Calculated minimum direct gap, electron affinity and ionisation energy of films with (11-20) faces that contain germanium

In the table below, 13 films with (11-20) faces that contain germanium are listed together with their minimum direct gap, electron affinity and ionisation energy, which were calculated with HSE06@PBE using GPAW. All calculations were performed on structures previously relaxed with PBEsol.

```
crystal            crystal structure             film  minimum direct gap (eV)  electron affinity (eV)  ionisation energy (eV)
MgGeO3(11-20)                    R-3            9.9 Å                     4.36                   3.928                   8.293
InAgGe2O6(11-20)                 R-3            7.8 Å                     2.60                   5.160                   7.683
GeSiC2(11-20)                    R3m  4.7 Å, H-capped                     3.89                   1.815                   5.597
Si2Ge(11-20)                   P-3m1  3.9 Å, H-capped                     2.78                   2.662                   5.444
MgGeN2(11-20)                   R-3m            8.9 Å                     1.77                   3.476                   5.250
Si5Ge(11-20)                    P3m1  7.8 Å, H-capped                     1.85                   3.238                   5.090
GeSe(11-20)                      R3m           11.7 Å                     1.07                   4.026                   5.056
SiGe2(11-20)                    P3m1  5.9 Å, H-capped                     2.14                   2.915                   5.053
Si3Ge(11-20)                     R3m  7.8 Å, H-capped                     1.82                   3.197                   5.020
Ge2TeS(11-20)                    R3m           10.0 Å                     1.03                   3.963                   4.909
GeSnTeS(11-20)                   R3m            8.2 Å                     1.20                   3.775                   4.872
Ge2SnTe2Se(11-20)               P3m1            6.3 Å                     0.95                   4.094                   4.728
GeTe(11-20)                      R3m            4.2 Å                     0.97                   3.745                   4.540
```

As a rule, the crystals with the higher ionisation energy are also those with the larger minimum direct gap. An exception is found in MgGeN2(11-20) and SiGe2(11-20): MgGeN2(11-20) has the higher ionisation energy of the two (5.250 eV against 5.053 eV), yet its minimum direct gap is smaller than that of SiGe2(11-20) (1.77 eV against 2.14 eV). For the 4 crystals that contain tellurium, the mean ionisation energy is 4.762 eV. For the remaining crystals it is 5.832 eV.